Calculated density of states near the Fermi level and work function of sheets that contain tellurium

The following table gives calculated values of density of states near the Fermi level and work function for 8 sheets that contain tellurium. All values were obtained with r2SCAN+rVV10 in VASP. The structures used here are those obtained from a previous relaxation with rev-vdW-DF2.

| crystal | form | DOS within 0.2 eV of the Fermi level (states/eV per atom) | work function (eV) |
|---|---|---|---|
| PtTe | 2 layers | 0.44 | 4.82 |
| HfCrTe2S2 | 2 layers | 0.35 | 5.62 |
| TaCrTe4 | single layer | 0.18 | 4.71 |
| CrTe2 | 3 layers | 0.44 | 5.52 |
| Ni2SbTe2 | 3 layers | 0.46 | 4.86 |
| HfNbTe2Se2 | 2 layers | 0.52 | 4.85 |
| FeTe | 2 layers | 0.52 | 4.81 |
| HfTaTe4 | 2 layers | 0.49 | 4.59 |

The table offers no clear connection between the work function of a crystal and its density of states near the Fermi level. The 3 crystals that contain chromium have a mean density of states near the Fermi level of 0.32 states/eV per atom, compared with 0.49 states/eV per atom for the remainder.